This entry gives the calculated layer spacing and band gap for 7 sheets that contain tellurium, obtained with PBEsol+D3 in SIESTA.

| crystal | form | layer spacing (Å) | band gap (eV) |
|---|---|---|---|
| Bi2Te3 | 2 layers | 9.970 | 0.529 |
| Bi2Sb2Te3Se3 | 2 layers | 9.681 | 0.471 |
| GaInTe2 | turned 180°, Te over Te | 9.370 | 1.140 |
| In2TeSe | 2 layers | 8.487 | 0.835 |
| GaTe | 3 layers | 8.219 | 0.674 |
| Ga2TeSe | 3 layers | 8.031 | 0.576 |
| Sn4Te3SeS4 | 2 layers | 5.990 | 0.000 |

The band gap ranges from 0.000 eV for Sn4Te3SeS4 to 1.140 eV for GaInTe2. No clear pattern connects the layer spacings in this table with the band gaps. Averaged over the 3 crystals that contain gallium, the band gap is 0.797 eV. The remaining crystals average 0.459 eV.